The table below lists the mean nearest-neighbour distance and ionisation energy of 6 films that contain titanium. All values were calculated with LDA in GPAW.

```
crystal,crystal structure,film,mean nearest-neighbour distance (Å),ionisation energy (eV)
TiNbO4(100),P-42_1m,9.4 Å,1.8747,4.9
HfTiO4(100),I-4m2,5.8 Å,1.8763,6.9
Hf3TiO8(010),Immm,10.0 Å,1.9436,7.5
TiPtGe(110),half-Heusler,8.3 Å,2.4808,4.5
NaTiAsCl(11-20),R3m,7.0 Å,2.5645,3.4
TiBrCl(100),P4/nmm,6.6 Å,2.5706,3.8
```

The mean nearest-neighbour distance and the ionisation energy tend to run in opposite directions here. Where the mean nearest-neighbour distance is larger, the ionisation energy is mostly lower. Hf3TiO8(010) and TiNbO4(100) show an exception. The mean nearest-neighbour distance is larger for Hf3TiO8(010) (1.9436 Å, against 1.8747 Å for TiNbO4(100)), yet the ionisation energy of Hf3TiO8(010) is higher: 7.5 eV against 4.9 eV. Of the crystals listed, TiBrCl(100) has the largest mean nearest-neighbour distance, at 2.5706 Å, and TiNbO4(100) has the smallest mean nearest-neighbour distance, at 1.8747 Å.